Below, 9 films that contain silicon with their minimum direct gap and ionisation energy, each value calculated at the HSE06@PBE level in GPAW. All calculations use structures relaxed previously with PBEsol.

```
crystal	crystal structure	film	minimum direct gap (eV)	ionisation energy (eV)
Cs2SiF6(110)	Fm-3m	9.4 Å	8.543	9.7
SiO2(0001)	P3_121	9.1 Å	5.600	9.8
Si2N2O(110)	Cmc2_1	18.8 Å	5.486	7.7
NaSi2N3(110)	Cmc2_1	14.3 Å	4.500	5.3
SiGe5(010)	Imm2	6.0 Å, H-capped	2.119	5.0
CsRbSiI5Br(010)	Imm2	4.0 Å	1.853	6.1
SiGe4(100)	C2/m	11.5 Å, H-capped	1.748	4.9
ZrSiC2(11-20)	R3m	9.9 Å	1.632	4.0
Si2Sn(010)	Imm2	18.4 Å, H-capped	1.042	4.7
```

The ionisation energy of SiO2(0001) is the highest in the set (9.8 eV), and that of ZrSiC2(11-20) is the lowest (4.0 eV). Ionisation energy tends to follow minimum direct gap: the entries with a larger minimum direct gap mostly show a higher ionisation energy. Cs2SiF6(110) goes against this: its minimum direct gap is larger than that of SiO2(0001) (8.543 eV against 5.600 eV), yet its ionisation energy is lower (9.7 eV against 9.8 eV).